Density of states near the Fermi level and defect formation energy of point defects in crystals that contain platinum

Listed below are the density of states near the Fermi level and defect formation energy of 11 point defects in crystals that contain platinum. All values were calculated with r2SCAN using VASP 6.6.1.

| crystal | crystal structure | defect | DOS within 0.4 eV of the Fermi level (states/eV per atom) | defect formation energy (eV) |
|---|---|---|---|---|
| ThPt2Si2 | P4/nmm | Th-on-Pt antisite (4-fold site), cell of 30 atoms | 0.342 | 4.3 |
| Pd5PtSi3 | Amm2 | Pt-on-Si antisite (next to 7 Pd and 2 Pt), cell of 36 atoms | 0.339 | 3.7 |
| NbPt2Si3 | Pmc2_1 | Si vacancy (next to 1 Nb, 5 Pt and 2 Si), cell of 23 atoms | 0.420 | 2.7 |
| Fe2NiPt | Cmmm | Pt vacancy, cell of 31 atoms | 0.660 | 2.6 |
| PtIr7 | Cmmm | Ir vacancy (site 3 of 4), cell of 31 atoms | 1.004 | 1.6 |
| NbPt8 | I4/mmm | Pt vacancy (next to 1 Nb and 11 Pt), cell of 26 atoms | 0.752 | 1.4 |
| Cu5Pt | Cmmm | Cu vacancy (site 2 of 3), cell of 35 atoms | 0.332 | 1.2 |
| Pt8Si5Ge3 | Cm | Pt-on-Ge antisite (site 2 of 3), cell of 32 atoms | 0.239 | 0.5 |
| Pt7Sb | Fm-3m | Pt vacancy (next to 10 Pt and 2 Sb), cell of 31 atoms | 0.906 | 0.3 |
| PtRu2 | R32 | Ru-on-Pt antisite, cell of 24 atoms | 1.052 | -0.5 |
| Ni3PtSi4 | R3 | Pt-on-Si antisite (next to 6 Ni, 1 Pt and 6 Si), cell of 32 atoms | 0.287 | -2.2 |

The highest density of states near the Fermi level in the table is found for the Ru-on-Pt antisite in PtRu2 (1.052 states/eV per atom), the lowest for the Pt-on-Ge antisite in Pt8Si5Ge3 (0.239 states/eV per atom). No systematic connection between the defect formation energy and the density of states near the Fermi level can be made out from the values listed. The 5 crystals that contain silicon have a mean density of states near the Fermi level of 0.325 states/eV per atom, the others one of 0.784 states/eV per atom. With atoms exchanged with the pure elements as reference, the energies of the neutral defects are given.